Using VASP 6.6.1 with SCAN+rVV10, we calculated the density, lattice parameter a and formation energy for 6 crystals of space group P-4m2 that contain arsenic. The table shows what came out. Unlike the other columns, the mean atomic mass is not calculated here but taken from the formula.

| crystal | density (g/cm³) | mean atomic mass (u) | a (Å) | formation energy (eV/atom) |
|---|---|---|---|---|
| In2BiAs | 6.555 | 128.39 | 4.51 | -0.1290 |
| In3AsP2 | 5.078 | 80.22 | 4.21 | -0.3042 |
| Al3CuAs2Te2 | 4.626 | 68.69 | 4.10 | -0.4551 |
| Al3CuAs2Se2 | 4.268 | 56.53 | 3.96 | -0.6370 |
| Al3CuAs2S2 | 3.666 | 44.81 | 3.88 | -0.7609 |
| Al3AsP2 | 2.856 | 36.30 | 3.91 | -0.6815 |

Of the crystals in the table, In2BiAs has the largest lattice parameter a, at 4.51 Å, and Al3CuAs2S2 has the smallest lattice parameter a, at 3.88 Å. The order by lattice parameter a and the order by formation energy are identical here, with no exception. Replacing one element by heavier members of its group, Al3CuAs2S2 3.88 Å, Al3CuAs2Se2 3.96 Å, Al3CuAs2Te2 4.10 Å, raises the lattice parameter a each time. Averaged over the 3 crystals that contain copper, the lattice parameter a is 3.98 Å. For the rest it is 4.21 Å.